**Elastic constant C11, minimum optical phonon frequency and Poisson's ratio of crystals of the NiAs type**

Calculated values of the elastic constant C11, minimum optical phonon frequency and Poisson's ratio for 7 crystals of the NiAs type are collected in the table. The calculations used r2SCAN in VASP.

\begin{tabular}{lrrr}
\hline
crystal & C11 (GPa) & min. optical phonon at Γ (cm⁻¹) & Poisson's ratio \\
\hline
ZrSe & 172 & 161.6 & 0.26 \\
NiSe & 172 & 101.2 & 0.41 \\
TiAs & 188 & 190.5 & 0.25 \\
NbS & 266 & 146.7 & 0.26 \\
PdTe & 138 & 73.0 & 0.41 \\
PtPb & 137 & 70.2 & 0.36 \\
PtSb & 183 & 50.4 & 0.39 \\
\hline
\end{tabular}

A higher Poisson's ratio mostly goes with a lower minimum optical phonon frequency in this table. Against this tendency, NiSe has a higher Poisson's ratio than PtPb (0.41 against 0.36) and still a higher minimum optical phonon frequency (101.2 cm⁻¹ against 70.2 cm⁻¹).